# Crystals of space group Amm2: bulk modulus and formation energy

This screening covers 10 crystals of space group Amm2. For each crystal, the bulk modulus and formation energy were computed at the MACE-MPA-0 level using MACE 0.3.16.

```
crystal,bulk modulus (GPa),formation energy (eV/atom)
Ba2TiPbO6,84.2,-2.5150
KLaRu2O6,143.0,-1.7966
Sc3Ta3Al2N2,112.9,-0.7849
Pd3Pt2RuSi3,192.7,-0.6349
V3CN2,252.4,-0.5840
Ti3PtSi4,123.5,-0.5594
TiNbSi4,158.7,-0.5159
AlGaIn2Sb4,45.7,-0.1364
Si12GeSnC10,170.8,-0.0063
NiCu4AgSn2,103.8,0.0222
```

Of all crystals listed, V3CN2 has the highest bulk modulus (252.4 GPa). AlGaIn2Sb4 has the lowest bulk modulus (45.7 GPa). Formation energy and bulk modulus show no clear relation in this table.